A table of formation energy, density and lattice parameter a for crystals of space group P4_2/mnm that contain selenium

Using VASP at the PBE level, the formation energy, density and lattice parameter a were worked out for 6 crystals of space group P4_2/mnm that contain selenium, as the table shows. The average atomic mass came from the formula alone, not from the calculations. Calculations with PBE tend to produce slightly too large volumes, which makes the densities come out slightly low.

| crystal | mean atomic mass (u) | formation energy (eV/atom) | density (g/cm³) | a (Å) |
|---|---|---|---|---|
| CaNb2Se6 | 77.7 | -0.81 | 4.7 | 6.505 |
| ZnSe | 72.2 | -0.66 | 4.8 | 6.996 |
| MgNb2Se6 | 76.0 | -0.65 | 5.1 | 6.349 |
| Nb2ZnSe6 | 80.6 | -0.49 | 5.6 | 6.214 |
| Nb2CdSe6 | 85.8 | -0.48 | 5.5 | 6.443 |
| Nb2NiSe6 | 79.8 | -0.48 | 5.9 | 6.064 |

No crystal in the table exceeded the lattice parameter a of ZnSe, which came to 6.996 Å, and none fell below the 6.064 Å of Nb2NiSe6. Where the lattice parameter a was larger, the density was usually lower. One exception was ZnSe compared with CaNb2Se6. Its lattice parameter a was larger, at 6.996 Å versus 6.505 Å, but its density, at 4.8 g/cm³, was higher than the 4.7 g/cm³ of CaNb2Se6.